### Mean nearest-neighbour distance and formation energy for a set of crystals that contain titanium

The table below lists the mean nearest-neighbour distance and formation energy of 13 crystals that contain titanium, all calculated with MACE-MPA-0 in MACE.

```
crystal      structure  mean nearest-neighbour distance (Å)  formation energy (eV/atom)
Ti7Nb            Im-3m                               2.8119                        0.08
TiVSi3Ge            C2                               2.5342                       -0.42
Ti2MoSi4Ge2       C222                               2.5605                       -0.46
TiNbSi4           Amm2                               2.5116                       -0.52
HfTi3Si4            Pm                               2.4881                       -0.77
ZrTi2C3         I4/mmm                               2.1505                       -0.80
ZrTiC2            Pmmn                               2.2328                       -0.80
TiWN2            P-6m2                               2.1469                       -0.92
Zr2HfTiSe8       P-4m2                               2.6502                       -0.96
HfTi2N3           P2/m                               2.1529                       -1.78
HfTiGe2O8        I-4m2                               1.8117                       -2.53
TiNbO4            Imm2                               1.9170                       -2.86
Ti2SiO6             C2                               1.7183                       -3.09
```

The data suggest that the mean nearest-neighbour distance tends to increase with the formation energy, even if not every crystal follows this. HfTi3Si4 and Zr2HfTiSe8 are a case where the tendency fails, since HfTi3Si4 has the higher formation energy (-0.77 eV/atom compared with -0.96 eV/atom) but a mean nearest-neighbour distance that is smaller (2.4881 Å compared with 2.6502 Å). Of the crystals in the table, Ti7Nb has the highest formation energy (0.08 eV/atom) and Ti2SiO6 has the lowest formation energy (-3.09 eV/atom).